**The volume per atom and density of crystals that contain cadmium**

None of the numbers in this table were measured. They are the volume per atom and density of 6 crystals that contain cadmium, computed with PBE+U in VASP 6.6.1. The mean atomic mass in the table is not a result of the calculations. It follows directly from the chemical formula.

| crystal | mean atomic mass (u) | volume per atom (Å³) | density (g/cm³) |
|---|---|---|---|
| CdAl2O4 (spinel) | 32.91 | 10.859 | 5.033 |
| Mg2ZnCdO4 (P4/mmm) | 36.30 | 10.928 | 5.516 |
| ZnCdF4 (Cmmm) | 42.30 | 13.531 | 5.191 |
| MgZnCdSnO4 (Pmmm) | 48.10 | 12.781 | 6.249 |
| ZnCdO2 (P3m1) | 52.45 | 14.257 | 6.109 |
| CdGeP2 (I-42d) | 61.75 | 23.223 | 4.415 |

No crystal here exceeds MgZnCdSnO4 in density, which reaches 6.249 g/cm³, and none falls below CdGeP2, at 4.415 g/cm³. In this table, the volume per atom and the density show no clear relation to each other. The density of a crystal is the mean atomic mass divided by the volume per atom. With the mass in u and the volume in Å³, multiplying the result by 1.6605 gives the density in g/cm³.